The table lists minimum optical phonon frequency, volume per atom and density for 18 crystals that contain arsenic, all computed with r2SCAN+rVV10 in the unnamed code.

| crystal | min. optical phonon at Γ (cm⁻¹) | volume per atom (Å³) | density (g/cm³) |
|---|---|---|---|
| PbAs2Te2O2 (R-3m) | -170.2 | 21.10 | 7.24 |
| PbAs2Te2Se2 (R-3m) | 33.2 | 27.25 | 6.71 |
| Ge2As2Te5 (P-3m1) | -75.0 | 27.45 | 6.27 |
| RbPb2AsBr2 (P-6m2) | 40.4 | 32.89 | 6.18 |
| As2Te3 (C2/m) | 38.6 | 29.19 | 6.06 |
| SbAs3Te3Se3 (Pm) | -38.6 | 27.42 | 5.85 |
| GaIn2Sb2As (P3m1) | 34.7 | 30.44 | 5.62 |
| InAs (wurtzite) | 40.1 | 28.12 | 5.60 |
| GaAs (wurtzite) | 59.1 | 22.50 | 5.34 |
| Cd2AsBr (P3m1) | 27.2 | 30.63 | 5.15 |
| AlIn2As3 (P3m1) | 40.5 | 26.23 | 5.08 |
| GaAsP2Se6 (R3) | 32.5 | 25.43 | 4.44 |
| TiAsCl (P3m1) | 131.6 | 21.54 | 4.07 |
| AsPO4 (Pnma) | 61.1 | 12.39 | 3.79 |
| BAs (Fmm2) | 169.0 | 18.95 | 3.76 |
| Al4As3P (Amm2) | 78.0 | 22.13 | 3.41 |
| Al3As2P (Imm2) | 101.9 | 21.93 | 3.30 |
| GaAsP2S6 (R3) | 37.0 | 22.60 | 2.93 |

Crystals with a higher minimum optical phonon frequency mostly have a lower density. Compare RbPb2AsBr2 and Cd2AsBr: the minimum optical phonon frequency of RbPb2AsBr2 is higher (40.4 cm⁻¹ against 27.2 cm⁻¹), while its density is higher (6.18 g/cm³ against 5.15 g/cm³). Any negative phonon frequency in the table is really an imaginary frequency, so this form of the structure is not stable.